Below you'll find the mean nearest-neighbour distance, formation energy and density of 15 crystals that contain arsenic. Everything was calculated in VASP at the PBEsol level. Just to be clear, the mean atomic mass comes from the formula, not from the calculations.

```
crystal	mean nearest-neighbour distance (Å)	formation energy (eV/atom)	mean atomic mass (u)	density (g/cm³)
Zn4CuAs3 (P-6m2)	2.59	0.1160	69	6.5
In2BAs2P (I-4m2)	2.36	0.1102	70	5.3
In7BAs8 (Pmm2)	2.49	-0.0633	88	5.6
Ga2In4Sb3As3 (Cm)	2.62	-0.1230	99	5.6
In2CdSnAs3P (Cc)	2.58	-0.1245	90	5.4
Al3Ga5Sb6As2 (Pm)	2.57	-0.1429	82	5.0
Ga2InSbAsP (Pmm2)	2.47	-0.1856	80	5.3
Mo2AsN (Pmm2)	2.32	-0.1955	70	9.0
GaIn3As3P (Pm)	2.52	-0.2165	84	5.3
AlGa5SbAs5 (P3m1)	2.47	-0.2689	73	5.1
Ga5InAs6 (Cm)	2.46	-0.2724	76	5.4
Al2Ga4SbAs5 (P3m1)	2.47	-0.2891	69	4.8
TaNbSb2As2 (Cm)	2.70	-0.3754	111	9.3
Al6GaInAs8 (Imm2)	2.47	-0.3800	59	4.2
YRhAs (I4_1md)	2.60	-1.1062	89	7.6
```

As far as this table goes, formation energy and density look unrelated. If you only looked at formation energy, you'd call TaNbSb2As2 (-0.3754 eV/atom) and Al6GaInAs8 (-0.3800 eV/atom) alike. Their density of 9.3 g/cm³ and 4.2 g/cm³ says otherwise.